I've put the minimum direct gap, effective electron mass and effective hole mass of 9 crystals that contain scandium into the table below. The figures come from GLLB-SC calculations run in GPAW 26.7.0. The structures had already been relaxed with PBE before any of these calculations. The mean atomic mass isn't a calculated result, of course: it follows directly from the formula.

| crystal | structure | minimum direct gap (eV) | electron mass (mₑ) | mean atomic mass (u) | hole mass (mₑ) |
|---|---|---|---|---|---|
| Sc2GeS4 | I-4m2 | 1.68 | 0.5 | 41.54 | 0.18 |
| YScIn2N4 | Fmmm | 2.37 | 0.2 | 52.44 | 0.60 |
| YScGaN3 | P3m1 | 3.28 | 0.4 | 40.93 | 0.64 |
| Sc2GaN3 | C2/m | 2.65 | 0.4 | 33.61 | 0.66 |
| ScAl4BN6 | P3m1 | 4.97 | 1.6 | 20.64 | 0.97 |
| YScGa4N6 | Cm | 4.25 | 0.4 | 41.40 | 1.56 |
| ScInCu2O4 | P-31m | 2.73 | 0.6 | 43.86 | 2.52 |
| ScInCu2O4 | P-3m1 | 2.55 | 0.5 | 43.86 | 2.87 |
| Sc2Si2O7 | C2/m | 7.99 | 2.2 | 23.46 | 3.20 |

- If you compare two crystals, the one with the larger minimum direct gap usually has the lower mean atomic mass.
- There are exceptions, such as YScGa4N6 compared with Sc2GaN3. The minimum direct gap is larger for YScGa4N6, at 4.25 eV rather than 2.65 eV, and yet the mean atomic mass is higher, at 41.40 u rather than 33.61 u.
- The minimum direct gap is largest for Sc2Si2O7, at 7.99 eV, and smallest for Sc2GeS4, at 1.68 eV.